The table below gives the effective hole mass and formation energy of 13 crystals that contain nitrogen. I calculated all values with r2SCAN in GPAW.

```
crystal,structure,hole mass (mₑ),formation energy (eV/atom)
KTeCN,Pbcm,1.79,-0.2865
YGaN2,P-4m2,1.42,-0.9518
ZnCd2WN4,Pc,1.28,-0.2226
Ca2HgC3N6,C2/m,0.93,-0.5483
Al5BN6,P3m1,0.80,-1.3832
BN,wurtzite,0.66,-1.2963
YScInN3,C2/m,0.60,-1.3216
Y2Sc2InN5,C2/m,0.59,-1.6056
Sc3Al2InN6,C2,0.52,-1.4358
Sc3AlInN5,Imm2,0.50,-1.4802
Y3Sc2InN6,P2/m,0.43,-1.6397
GaN,wurtzite,0.42,-0.6131
YScN2,C2/m,0.37,-2.0266
```

KTeCN has the largest effective hole mass in the table, at 1.79 mₑ, while YScN2 has the smallest, at 0.37 mₑ. The table shows a general trend of larger effective hole masses in crystals with higher formation energies. GaN does not fit this tendency: its formation energy is higher than that of Al5BN6 (-0.6131 eV/atom against -1.3832 eV/atom), yet its effective hole mass is smaller (0.42 mₑ against 0.80 mₑ).